### Crystals of space group P312 that contain nitrogen: lattice parameter c and mean nearest-neighbour distance

The following table gives calculated values of lattice parameter c and mean nearest-neighbour distance for 6 crystals of space group P312 that contain nitrogen. All values were obtained with PBEsol in the unnamed code.

| crystal | c (Å) | mean nearest-neighbour distance (Å) |
|---|---|---|
| VMoN2 | 5.453 | 2.08 |
| ZrHfMo4N6 | 5.730 | 2.18 |
| TiMoN2 | 5.544 | 2.13 |
| HfMoN2 | 5.762 | 2.20 |
| ZrMoN2 | 5.782 | 2.20 |
| Ta6C2N | 4.903 | 2.16 |

The table shows a broad tendency for the lattice parameter c to follow the mean nearest-neighbour distance: where the mean nearest-neighbour distance is larger, the lattice parameter c is usually larger too. Ta6C2N departs from this trend. Its mean nearest-neighbour distance is larger than that of VMoN2 (2.16 Å against 2.08 Å), yet its lattice parameter c is smaller (4.903 Å against 5.453 Å).